Values of elastic constant C33, elastic constant C13 and minimum optical phonon frequency for 10 crystals that contain antimony are given below. They were computed with SevenNet 0.13.0 using SevenNet-0.

```
crystal      structure  C33 (GPa)  C13 (GPa)  min. optical phonon at Γ (cm⁻¹)
Al4SbAsP2        P-42m     108.46       60.2                             92.5
Ga5SbP4          I-4m2      93.55       51.2                             48.1
In4CdSb4S          R3m      56.96       27.3                             22.2
CoCuSbP           P3m1     162.03       92.1                             48.5
Al7Sb2As2P3        R3m     111.91       42.5                             27.6
CuSbSeO            R3m      98.59       31.1                             33.6
Al2Ga5SbAs6        R3m      97.31       35.2                             25.8
Ga5SbAs4           R3m      87.97       33.3                             30.9
TaSbO4           I-4m2     149.18      118.5                             40.1
GaIn2Sb3          P3m1      58.14       27.1                             33.4
```

Of all entries, CoCuSbP has the highest elastic constant C33, at 162.03 GPa, and In4CdSb4S the lowest, at 56.96 GPa. Crystals with a higher elastic constant C13 tend to have a higher elastic constant C33. Ga5SbP4 and CuSbSeO do not follow this tendency. The elastic constant C13 of Ga5SbP4 is higher (51.2 GPa vs. 31.1 GPa), yet its elastic constant C33 is lower than that of CuSbSeO (93.55 GPa vs. 98.59 GPa). The 4 crystals that contain gallium have a mean elastic constant C33 of 84.24 GPa. For the others, the mean is 114.52 GPa.